# Calculated minimum direct gaps of crystals of four elements

The minimum direct gaps given here for 10 crystals of four elements were obtained by calculation, with r2SCAN+D3(BJ) as the method and GPAW 26.7.0 as the code. The geometries entering the workflow had already been relaxed using PBE+D3(BJ), not the method of the property calculations. The mean atomic mass is taken from the chemical formula and does not depend on the calculations.

| crystal | minimum direct gap (eV) | mean atomic mass (u) |
|---|---|---|
| ZnHgAsI (P3m1) | 0.2 | 117 |
| AlBSbN (P-6m2) | 0.2 | 43 |
| SbAsTeSe2 (R3m) | 0.4 | 96 |
| Ga2In2TeSe3 (P3m1) | 0.5 | 92 |
| Ga8Te3Se3S2 (Pm) | 0.9 | 78 |
| MgZnAsI (P3m1) | 1.0 | 73 |
| Mg2SiSe6S (R3) | 1.1 | 58 |
| Ga7InSe4S4 (Cm) | 1.5 | 65 |
| Al2GaB3N6 (Cm) | 2.7 | 20 |
| Al3GaB4N8 (Pmm2) | 2.8 | 19 |

The two properties tend to move in opposite directions: where the mean atomic mass is higher, the minimum direct gap is usually smaller. One exception is Ga8Te3Se3S2 compared with AlBSbN. Although the mean atomic mass of Ga8Te3Se3S2 is higher, at 78 u against 43 u, its minimum direct gap of 0.9 eV is larger than the 0.2 eV of AlBSbN. A mean minimum direct gap of 1.9 eV is found for the 3 crystals that contain boron, and one of 0.8 eV for the remaining crystals.